Table of outward shift of the neighbours, maximum atomic spin moment and maximum shift of a host atom for point defects in crystals that contain gold

The table lists outward shift of the neighbours, maximum atomic spin moment and maximum shift of a host atom for 7 point defects in crystals that contain gold, calculated with PBEsol in the unnamed code.

```
crystal,crystal structure,defect,mean outward shift of neighbours (Å),max. spin moment of an atom (μB),max. shift of a host atom (Å)
Cs4Au6S5,P31m,"Cs vacancy (13-fold site), cell of 29 atoms",0.030,0.11,0.5
Co2AuSn,Pmmm,"Sn vacancy, +1% biaxial strain in the (100) plane, cell of 31 atoms",-0.168,1.43,0.3
Fe6AuPt,P4/mmm,"Au-on-Fe antisite (next to 8 Fe and 4 Pt), cell of 32 atoms",0.070,2.68,0.1
SrAu2O4,I4_1/a,"Sr vacancy, cell of 27 atoms",0.101,0.13,0.1
MnAlFeAu,F-43m,"Au-on-Mn antisite, cell of 32 atoms",0.054,3.05,0.1
CrAu7,Fm-3m,"Au vacancy (next to 12 Au), cell of 31 atoms",-0.058,3.71,0.1
Mn2NiAuSb2,R3m,"Mn vacancy (4-fold site), cell of 23 atoms",0.020,3.77,0.1
```

Of all entries, the Mn vacancy in Mn2NiAuSb2 has the largest maximum atomic spin moment (3.77 μB) and the Cs vacancy in Cs4Au6S5 the smallest maximum atomic spin moment (0.11 μB). The maximum atomic spin moment and the maximum shift of a host atom tend to move in opposite directions: a larger maximum atomic spin moment usually comes with a smaller maximum shift of a host atom. Compare the Sn vacancy in Co2AuSn with the Sr vacancy in SrAu2O4. With 1.43 μB, the Sn vacancy in Co2AuSn has a larger maximum atomic spin moment than the Sr vacancy in SrAu2O4 (0.13 μB), and still its maximum shift of a host atom of 0.3 Å is larger than that of the Sr vacancy in SrAu2O4, which is 0.1 Å.